# Table of net spin moments per atom for crystals of three elements

This entry records net spin moments per atom of 14 crystals of three elements. The values were calculated with PBE, using Quantum ESPRESSO 7.5. The mean atomic mass was not calculated but followed from the formula.

```json
[
  {"crystal": "MnCdTe2", "structure": "R3m", "mean atomic mass (u)": 105.6, "net moment per atom (μB)": 1.250},
  {"crystal": "NiCuIr", "structure": "P3m1", "mean atomic mass (u)": 104.8, "net moment per atom (μB)": 0.248},
  {"crystal": "NiCu2Ir", "structure": "P3m1", "mean atomic mass (u)": 94.5, "net moment per atom (μB)": 0.242},
  {"crystal": "Mn5CdSe6", "structure": "C2/m", "mean atomic mass (u)": 71.7, "net moment per atom (μB)": 1.930},
  {"crystal": "FeBrCl", "structure": "P4/nmm", "mean atomic mass (u)": 57.1, "net moment per atom (μB)": 1.333},
  {"crystal": "LuFeO3", "structure": "P6_3cm", "mean atomic mass (u)": 55.8, "net moment per atom (μB)": 0.889},
  {"crystal": "Zn2FeSi", "structure": "Heusler", "mean atomic mass (u)": 53.7, "net moment per atom (μB)": 0.523},
  {"crystal": "InNiO3", "structure": "P4mm", "mean atomic mass (u)": 44.3, "net moment per atom (μB)": 0.091},
  {"crystal": "HfMnF6", "structure": "Fm-3m", "mean atomic mass (u)": 43.4, "net moment per atom (μB)": 0.625},
  {"crystal": "Na4IrO4", "structure": "I4/m", "mean atomic mass (u)": 38.7, "net moment per atom (μB)": 0.333},
  {"crystal": "MgCoO2", "structure": "P3m1", "mean atomic mass (u)": 28.8, "net moment per atom (μB)": 0.750},
  {"crystal": "MgMn2O4", "structure": "Fddd", "mean atomic mass (u)": 28.3, "net moment per atom (μB)": 0.000},
  {"crystal": "NaFeF3", "structure": "Cmcm", "mean atomic mass (u)": 27.2, "net moment per atom (μB)": 0.800},
  {"crystal": "LiFeO2", "structure": "P6_3mc", "mean atomic mass (u)": 23.7, "net moment per atom (μB)": 1.222}
]
```

The largest net spin moment per atom was found for Mn5CdSe6, at 1.930 μB. The smallest net spin moment per atom was that of MgMn2O4, at 0.000 μB. In this set, mean atomic mass and net spin moment per atom appeared unrelated. The 3 crystals that contain nickel had a mean net spin moment per atom of 0.194 μB, the others one of 0.878 μB.